The following lattice parameter b, density of states near the Fermi level and formation energy of 8 crystals of space group Cmm2 that contain molybdenum were calculated with VASP at the PBEsol level.

```
crystal	b (Å)	DOS within 0.2 eV of the Fermi level (states/eV per atom)	formation energy (eV/atom)
NbW2MoC4	5.86	0.362	-0.200
NbMo	4.54	0.645	-0.069
TaW2Mo	4.51	0.388	-0.068
TaW2Mo3	4.49	0.469	-0.043
Ta2W3Mo	4.54	0.499	-0.043
TiTaMo2	4.56	1.091	-0.040
W3Mo5	4.44	0.588	0.002
Zr2V3W4Mo	4.55	0.956	0.041
```

The densities of states near the Fermi level span 0.362 states/eV per atom (NbW2MoC4) to 1.091 states/eV per atom (TiTaMo2). A higher formation energy generally goes with a higher density of states near the Fermi level across these crystals. TaW2Mo3 and NbMo go against this tendency: TaW2Mo3 has the higher formation energy (-0.043 eV/atom against -0.069 eV/atom), yet its density of states near the Fermi level is lower (0.469 states/eV per atom against 0.645 states/eV per atom).